For 9 crystals that contain sulfur we list here the band gaps, which were obtained from calculations with G0W0@PBE, carried out in VASP 6.6.1. It should be said that the structures were not relaxed in these calculations but had been relaxed beforehand with PBEsol. The mean atomic mass is listed alongside the calculated values, although it follows simply from the composition given by the formula.

| crystal | structure | band gap (eV) | mean atomic mass (u) |
|---|---|---|---|
| Pb2TeS | P3m1 | 0.18 | 143.51 |
| Fe4SbAs3S4 | P1 | 0.97 | 58.18 |
| Be3Te2S | Cc | 2.85 | 52.38 |
| AlInS3 | P6_3/mmc | 2.19 | 47.60 |
| Ti3SnS8 | P-4 | 2.57 | 43.23 |
| WSO6 | P4mm | 2.55 | 38.99 |
| Sr2MgSO6 | Fm-3m | 4.56 | 32.76 |
| NaAlS2 | I4_1/amd | 3.35 | 28.52 |
| KPH2SO3 | Cm | 7.35 | 19.02 |

The mean atomic mass broadly moves against the band gap, so that crystals whose band gap is larger tend to have a mean atomic mass that is lower. The tendency does not hold everywhere. Compared with WSO6, Be3Te2S has the larger band gap (2.85 eV against 2.55 eV) but a mean atomic mass that is higher, 52.38 u against 38.99 u. The band gaps range from 0.18 eV for Pb2TeS up to 7.35 eV for KPH2SO3.